## Crystals that contain nitrogen and their elastic constant C13 and density

We ran PET-MAD-S 1.6 calculations in UPET on 13 crystals that contain nitrogen, and what you see in the table are the resulting elastic constant C13 and density.

<table>
<tr><th>crystal</th><th>structure</th><th>C13 (GPa)</th><th>density (g/cm³)</th></tr>
<tr><td>CsMg4AsN2</td><td>P4/mmm</td><td>5.35</td><td>3.47</td></tr>
<tr><td>Li4BrN</td><td>R-3m</td><td>13.05</td><td>2.45</td></tr>
<tr><td>Al5As2P2N</td><td>R3m</td><td>43.49</td><td>3.11</td></tr>
<tr><td>Al2Ga3BiN6</td><td>P3m1</td><td>79.49</td><td>6.26</td></tr>
<tr><td>YNbSeN2</td><td>P-6m2</td><td>90.25</td><td>6.12</td></tr>
<tr><td>Ge3N4</td><td>P31c</td><td>104.82</td><td>5.26</td></tr>
<tr><td>Ti4AlSiN2</td><td>P-6m2</td><td>109.06</td><td>4.46</td></tr>
<tr><td>Ti3NbN4</td><td>P4/mmm</td><td>112.48</td><td>6.15</td></tr>
<tr><td>YSc2InN4</td><td>I-4m2</td><td>114.23</td><td>5.78</td></tr>
<tr><td>CuBiN2</td><td>I-42d</td><td>116.22</td><td>8.61</td></tr>
<tr><td>HfVN2</td><td>P-6m2</td><td>117.91</td><td>10.66</td></tr>
<tr><td>TaWMoN3</td><td>P3m1</td><td>173.55</td><td>13.45</td></tr>
<tr><td>Nb2W2CN</td><td>P4mm</td><td>175.95</td><td>12.56</td></tr>
</table>

There's a tendency here. Where the elastic constant C13 is higher, the density is usually higher as well. Against the trend, Ti4AlSiN2 has a higher elastic constant C13 than Al2Ga3BiN6, 109.06 GPa against 79.49 GPa, and a density that is lower, 4.46 g/cm³ against 6.26 g/cm³. Among these crystals, Nb2W2CN has the highest elastic constant C13, 175.95 GPa, while CsMg4AsN2 has the lowest, 5.35 GPa.